## Comparing mean nearest-neighbour distance, formation energy and density across crystals that contain tungsten

Here we look at 12 crystals that contain tungsten. Their mean nearest-neighbour distance, formation energy and density were calculated with MACE-MPA-0, using MACE, and are given in the table. The mean atomic mass column is simply worked out from each formula.

```
crystal          mean nearest-neighbour distance (Å)  formation energy (eV/atom)  density (g/cm³)  mean atomic mass (u)
AgW (CsCl type)                                2.790                       1.165            14.48                 145.9
NbCrW3N5 (P3m1)                                2.131                      -0.441            12.93                  76.6
VW (I4_1/amd)                                  2.689                      -0.079            13.02                 117.4
TaW5N6 (C2/m)                                  2.176                      -0.349            16.18                  98.7
W2MoSi4Ge2 (Cm)                                2.617                      -0.261             9.47                  80.1
TaNbRu3W (P4mm)                                2.700                      -0.127            13.37                 126.8
W2P3 (P-6m2)                                   2.345                      -0.323             9.88                  92.1
Nb2W3 (Fmmm)                                   2.767                      -0.054            14.54                 147.5
W6Mo (R-3)                                     2.745                       0.000            17.82                 171.3
Nb6WC2N5 (P3m1)                                2.224                      -0.686             9.03                  59.7
TaW (R-3m)                                     2.794                      -0.079            17.79                 182.4
ZrAg2WS6 (R3)                                  2.423                      -0.492             5.49                  68.3
```

Most of the time, the crystals whose mean atomic mass is higher are also the ones whose density is higher. One case that goes against this is AgW compared with TaW5N6. With a mean atomic mass of 145.9 u against 98.7 u, AgW has the higher mean atomic mass, but its density of 14.48 g/cm³ is lower than the 16.18 g/cm³ of TaW5N6. Even though the atoms of AgW are heavier, AgW is less dense than TaW5N6. This is because each atom takes up more room, 16.726 Å³ against 10.129 Å³, and density is mean atomic mass divided by volume per atom. W6Mo comes out with the highest density in the table, 17.82 g/cm³, while ZrAg2WS6 has the lowest, 5.49 g/cm³. On average, the density is 15.78 g/cm³ for the 3 crystals that contain tantalum and 11.85 g/cm³ for the rest.